Calculated band gap, electron affinity and ionisation energy of films with (110) faces

Using HSE06 as implemented in VASP, we computed the band gap, electron affinity and ionisation energy of 15 films with (110) faces. The table below summarizes these values. The calculations start from structures that had already been relaxed with PBE.

```json
[
  {"crystal": "CdO(110)", "crystal structure": "zinc blende", "film": "5.5 Å", "band gap (eV)": 1.9, "electron affinity (eV)": 4.487, "ionisation energy (eV)": 6.4},
  {"crystal": "BiVO4(110)", "crystal structure": "I4_1/amd", "film": "5.2 Å", "band gap (eV)": 4.7, "electron affinity (eV)": 4.165, "ionisation energy (eV)": 8.8},
  {"crystal": "BeS(110)", "crystal structure": "zinc blende", "film": "5.2 Å", "band gap (eV)": 3.3, "electron affinity (eV)": 3.993, "ionisation energy (eV)": 7.3},
  {"crystal": "GaSb(110)", "crystal structure": "zinc blende", "film": "11.0 Å", "band gap (eV)": 1.1, "electron affinity (eV)": 3.816, "ionisation energy (eV)": 4.9},
  {"crystal": "ZnSe(110)", "crystal structure": "zinc blende", "film": "16.2 Å", "band gap (eV)": 2.6, "electron affinity (eV)": 3.721, "ionisation energy (eV)": 6.3},
  {"crystal": "HgTe(110)", "crystal structure": "zinc blende", "film": "4.7 Å", "band gap (eV)": 1.9, "electron affinity (eV)": 3.606, "ionisation energy (eV)": 5.5},
  {"crystal": "Si(110)", "crystal structure": "diamond", "film": "17.4 Å, H-capped", "band gap (eV)": 1.5, "electron affinity (eV)": 3.540, "ionisation energy (eV)": 5.0},
  {"crystal": "InSb(110)", "crystal structure": "zinc blende", "film": "4.7 Å", "band gap (eV)": 1.7, "electron affinity (eV)": 3.528, "ionisation energy (eV)": 5.2},
  {"crystal": "ScAuSn(110)", "crystal structure": "half-Heusler", "film": "4.6 Å", "band gap (eV)": 0.8, "electron affinity (eV)": 3.444, "ionisation energy (eV)": 4.2},
  {"crystal": "HfSiTe4(110)", "crystal structure": "Cmc2_1", "film": "3.8 Å", "band gap (eV)": 2.2, "electron affinity (eV)": 3.438, "ionisation energy (eV)": 5.6},
  {"crystal": "ZnTe(110)", "crystal structure": "zinc blende", "film": "6.6 Å", "band gap (eV)": 2.4, "electron affinity (eV)": 3.343, "ionisation energy (eV)": 5.8},
  {"crystal": "BeSiN2(110)", "crystal structure": "I-42d", "film": "8.6 Å", "band gap (eV)": 4.0, "electron affinity (eV)": 3.090, "ionisation energy (eV)": 7.1},
  {"crystal": "YScN2(110)", "crystal structure": "–", "film": "10 Å, Y at the surface", "band gap (eV)": 1.1, "electron affinity (eV)": 2.571, "ionisation energy (eV)": 3.7},
  {"crystal": "CsI(110)", "crystal structure": "CsCl type", "film": "16.5 Å", "band gap (eV)": 4.3, "electron affinity (eV)": 1.355, "ionisation energy (eV)": 5.6},
  {"crystal": "C(110)", "crystal structure": "diamond", "film": "6.3 Å, H-capped", "band gap (eV)": 3.0, "electron affinity (eV)": 0.948, "ionisation energy (eV)": 4.0}
]
```

The ionisation energy ranges from 3.7 eV for YScN2(110) up to 8.8 eV for BiVO4(110). As a rule, though not without exceptions, a higher ionisation energy goes along with a larger band gap in this set. The trend does not hold for CdO(110) and C(110). Although the ionisation energy of CdO(110), 6.4 eV, is higher than that of C(110), 4.0 eV, its band gap is smaller, at 1.9 eV against 3.0 eV. The ionisation energy of HgTe(110) (5.5 eV) is close to that of CsI(110) (5.6 eV), whereas their band gap is clearly different (1.9 eV and 4.3 eV).